Table of Poisson's ratio, shear modulus and volume per atom for crystals that contain cadmium

The table contains 14 crystals that contain cadmium together with their Poisson's ratio, shear modulus and volume per atom, which were calculated with rVV10 in the unnamed code.

| crystal | structure | Poisson's ratio | shear modulus (GPa) | volume per atom (Å³) |
|---|---|---|---|---|
| CdI2 | P4_2/nmc | 0.34 | 6.09 | 40.96 |
| CdGe2I6 | P-3m1 | 0.30 | 9.26 | 36.62 |
| CdGe2Br6 | P-3m1 | 0.30 | 9.72 | 29.84 |
| CdAsSe3 | R-3 | 0.30 | 14.20 | 26.58 |
| Cd2AsPSe6 | R3 | 0.29 | 14.78 | 26.05 |
| Al2Cd2Se5 | P-3m1 | 0.31 | 17.51 | 25.45 |
| CdPSe3 | R-3 | 0.28 | 15.52 | 25.45 |
| CdCoSe2 | P-4m2 | 0.32 | 10.54 | 24.25 |
| Cd2SeS | P4/mmm | 0.30 | 30.92 | 22.58 |
| CdNiCl4 | C2/m | 0.29 | 13.61 | 22.53 |
| CdPbPF | P4/nmm | 0.38 | 14.20 | 20.86 |
| SrCdPF | P4/nmm | 0.28 | 27.89 | 20.56 |
| ZnCdC2N4 | P-3m1 | 0.40 | 22.37 | 12.30 |
| ZnCdC2N4 | R-3m | 0.40 | 21.57 | 12.30 |

When the crystals were compared, those with a larger volume per atom mostly had a lower shear modulus. This did not hold for Al2Cd2Se5 and CdNiCl4. The volume per atom of Al2Cd2Se5 was larger, 25.45 Å³ against 22.53 Å³, yet its shear modulus was higher, 17.51 GPa against 13.61 GPa. For CdPbPF and SrCdPF, the volume per atom was nearly equal, 20.86 Å³ against 20.56 Å³, yet the shear modulus differed clearly, 14.20 GPa against 27.89 GPa.